**Results for crystals that contain magnesium: volume per atom and density**

For 7 crystals that contain magnesium, I calculated the volume per atom and density with PBE, using the unnamed code. The values are collected below. The mean atomic mass follows from the formula alone and was not calculated.

```
crystal            volume per atom (Å³)  density (g/cm³)  mean atomic mass (u)
MgCd2Se3 (P3m1)                   28.79             4.67                    81
Mg2PtB6 (R-3m)                    13.68             4.16                    34
Mg3Zn2O (R-3m)                    15.89             3.83                    37
MgO (zinc blende)                 12.27             2.73                    20
MgF (Cmcm)                        15.68             2.29                    22
MgS (P3m1)                        23.12             2.02                    28
Rb2Mg (I4/mcm)                    59.75             1.81                    65
```

The volume per atom ranges from 12.27 Å³ for MgO to 59.75 Å³ for Rb2Mg. As a rule, though not without exceptions, a larger volume per atom goes together with a higher mean atomic mass in this table. An exception is MgF: its volume per atom (15.68 Å³) is larger than that of Mg2PtB6 (13.68 Å³), yet its mean atomic mass (22 u) is lower than that of Mg2PtB6 (34 u).